Crystals that contain tellurium: calculated effective electron mass and minimum direct gap

The following table summarizes the effective electron mass and minimum direct gap of 8 crystals that contain tellurium, as calculated with VASP at the TASK level. The structures used here were obtained from a preceding relaxation with PBEsol.

| crystal | structure | electron mass (mₑ) | minimum direct gap (eV) |
|---|---|---|---|
| GaAgHg2Te4 | I-4 | 0.04 | 0.381 |
| LiGaHg2Te4 | I-4 | 0.14 | 1.347 |
| GaInCdTe4 | I-4 | 0.44 | 1.975 |
| Tl2HgSiTe4 | I-42m | 0.19 | 1.279 |
| GaCuHg2Te4 | I-4 | 0.03 | 0.368 |
| Cd5Te2Se2S | R3m | 0.16 | 1.394 |
| CaGaInTe4 | I-4 | 0.30 | 1.618 |
| Zn5Te2Se2S | R3m | 0.20 | 1.843 |

The effective electron mass ranges from 0.03 mₑ for GaCuHg2Te4 to 0.44 mₑ for GaInCdTe4. In most cases, the minimum direct gap is larger where the effective electron mass is larger. This tendency does not hold for Tl2HgSiTe4 and LiGaHg2Te4. Although Tl2HgSiTe4 has the larger effective electron mass of the two (0.19 mₑ against 0.14 mₑ), its minimum direct gap, 1.279 eV, is smaller than that of LiGaHg2Te4, 1.347 eV.